Below, the band gap and effective hole mass of 19 crystals of four elements are shown. These values were obtained from PBEsol calculations in VASP.

```json
[
  {"crystal": "NaLiTa2S6", "structure": "Amm2", "band gap (eV)": 1.27, "hole mass (mₑ)": 1.0},
  {"crystal": "GaCuSi2O6", "structure": "C2/c", "band gap (eV)": 2.06, "hole mass (mₑ)": 4.9},
  {"crystal": "YTaNi2Sn2", "structure": "R3m", "band gap (eV)": 0.33, "hole mass (mₑ)": 0.7},
  {"crystal": "KNa4AgSb2", "structure": "R-3m", "band gap (eV)": 0.55, "hole mass (mₑ)": 0.4},
  {"crystal": "Al2Ga2As3P", "structure": "P-4m2", "band gap (eV)": 1.11, "hole mass (mₑ)": 0.2},
  {"crystal": "Ge4PbTe2Se3", "structure": "R3m", "band gap (eV)": 0.31, "hole mass (mₑ)": 0.1},
  {"crystal": "CaMgGe4O10", "structure": "P1", "band gap (eV)": 2.59, "hole mass (mₑ)": 3.9},
  {"crystal": "LuYAl2O6", "structure": "R32", "band gap (eV)": 5.30, "hole mass (mₑ)": 0.9},
  {"crystal": "GdYSc2O6", "structure": "Pmn2_1", "band gap (eV)": 3.43, "hole mass (mₑ)": 1.0},
  {"crystal": "Ca6SbPN2", "structure": "P4/mmm", "band gap (eV)": 0.47, "hole mass (mₑ)": 0.2},
  {"crystal": "LuMgScO4", "structure": "I4mm", "band gap (eV)": 2.66, "hole mass (mₑ)": 1.2},
  {"crystal": "CsYHgS3", "structure": "Cmcm", "band gap (eV)": 1.96, "hole mass (mₑ)": 0.6},
  {"crystal": "ScAlIn2As4", "structure": "P3m1", "band gap (eV)": 0.52, "hole mass (mₑ)": 0.2},
  {"crystal": "ZrHfTi2O8", "structure": "Cmm2", "band gap (eV)": 2.32, "hole mass (mₑ)": 2.4},
  {"crystal": "Rb2SI3Br3", "structure": "R3m", "band gap (eV)": 0.62, "hole mass (mₑ)": 0.8},
  {"crystal": "Ca6AsP2I3", "structure": "C2/m", "band gap (eV)": 1.44, "hole mass (mₑ)": 0.6},
  {"crystal": "Be2HgSeS2", "structure": "Imm2", "band gap (eV)": 1.14, "hole mass (mₑ)": 0.7},
  {"crystal": "LaCuTeS", "structure": "P2_1/c", "band gap (eV)": 0.34, "hole mass (mₑ)": 0.3},
  {"crystal": "BaTiAl2O6", "structure": "I-42m", "band gap (eV)": 1.46, "hole mass (mₑ)": 1.1}
]
```

In most cases, a larger effective hole mass goes with a larger band gap. Exceptions may occur. One exception is YTaNi2Sn2 compared with Al2Ga2As3P: YTaNi2Sn2 has the larger effective hole mass of the two (0.7 mₑ against 0.2 mₑ), yet its band gap is smaller (0.33 eV against 1.11 eV). GaCuSi2O6 and LuYAl2O6 also go against the tendency. GaCuSi2O6 has the larger effective hole mass (4.9 mₑ against 0.9 mₑ). Yet its band gap is smaller than that of LuYAl2O6: 2.06 eV against 5.30 eV. The effective hole mass ranges from 0.1 mₑ for Ge4PbTe2Se3 to 4.9 mₑ for GaCuSi2O6.